# Volume per atom, Fermi velocity and density of crystals that contain germanium

For 9 crystals that contain germanium, volume per atom, Fermi velocity and density were calculated with PBE+D3(BJ) using CP2K. The results are listed below.

| crystal | structure | volume per atom (Å³) | mean Fermi velocity (×10⁵ m/s) | density (g/cm³) |
|---|---|---|---|---|
| BaGeAs2 | P3m1 | 33.5 | 2.4 | 4.458 |
| CdGeP2 | R3m | 23.1 | 3.5 | 4.430 |
| CaGe | Cmcm | 24.1 | 4.3 | 3.880 |
| Ge3Pb | P3m1 | 27.6 | 4.4 | 6.402 |
| GeSnPbC | R3m | 24.3 | 4.7 | 7.004 |
| BaAlGe | P-6m2 | 28.2 | 4.9 | 4.646 |
| GeSnSeC | R3m | 22.3 | 6.8 | 5.254 |
| GeSnCS | R3m | 19.8 | 6.9 | 4.932 |
| AgAu2Ge | P-6m2 | 19.7 | 8.2 | 12.116 |

Fermi velocity and volume per atom tend to move in opposite directions: where Fermi velocity is higher, volume per atom is usually smaller. An exception: BaAlGe has a Fermi velocity of 4.9 ×10⁵ m/s against 3.5 ×10⁵ m/s for CdGeP2, so the higher value, but a volume per atom of 28.2 Å³ against 23.1 Å³, which is larger.